Films with (100) faces: density of states near the Fermi level and work function

Calculated density of states near the Fermi level and work function are given for 10 films with (100) faces, using PBE as implemented in SIESTA. Prior to these calculations, the geometries were relaxed using PBEsol.

```
crystal         crystal structure    film  DOS within 0.2 eV of the Fermi level (states/eV per atom)  work function (eV)
ZrHfAu4(100)                 C2/m  17.4 Å                                                      0.801                4.67
NbGa3(100)                 I4/mmm   3.8 Å                                                      0.888                3.72
FeCo(100)                    Cmmm   5.6 Å                                                      1.078                3.71
Pd2SiGe(100)                 P2_1   4.9 Å                                                      0.244                4.42
Hf5NbN6(100)                 C2/m   9.5 Å                                                      0.500                3.08
CaNiAgP2(100)               I-4m2   6.1 Å                                                      0.403                3.71
Ni6SiSe2(100)                I4mm   5.3 Å                                                      0.951                4.48
ZrHfTi2N4(100)             I4/mmm   4.4 Å                                                      0.441                1.95
CoNiB2(100)                P2_1/m   7.4 Å                                                      0.706                4.97
CrO2(100)                P4_2/mnm   4.4 Å                                                      0.320                5.64
```

In this set, density of states near the Fermi level and work function appear unrelated. Crystals that contain hafnium (3 in total) have a mean work function of 3.23 eV, against 4.38 eV for the others.